For 9 films that contain cadmium we calculated the mean nearest-neighbour distance, surface energy and work function with r2SCAN in VASP. The values are set out in the following table.

```
crystal,crystal structure,film,mean nearest-neighbour distance (Å),surface energy (J/m²),work function (eV)
CdSn2As2(11-20),R-3m,4.0 Å,2.6362,0.484,4.483
LiCdPtSn(110),F-43m,4.6 Å,2.7676,0.735,4.141
MgZn2CdO4(010),Amm2,12.0 Å,1.9472,2.579,5.440
CdAg(110),CsCl type,11.7 Å,2.8904,0.807,4.458
SrCd(110),CsCl type,11.2 Å,3.3723,0.571,2.836
Cd4HgO5(001),I4/m,4.7 Å,2.3471,0.730,5.106
ZnCdPt2(110),P4/mmm,6.1 Å,2.6536,1.462,4.697
CdIr4(10-11),R-3m,4.7 Å,2.5772,2.192,4.977
ScCd3(0001),P6_3/mmc,12.0 Å,3.0248,0.853,3.923
```

The work function ranges from 2.836 eV for SrCd(110) to 5.440 eV for MgZn2CdO4(010). The data suggest that the work function is generally smaller for crystals with a larger mean nearest-neighbour distance. Compare CdAg(110) with LiCdPtSn(110): mean nearest-neighbour distance 2.8904 Å against 2.7676 Å, work function 4.458 eV against 4.141 eV. Here the larger mean nearest-neighbour distance comes with a larger work function, contrary to the tendency.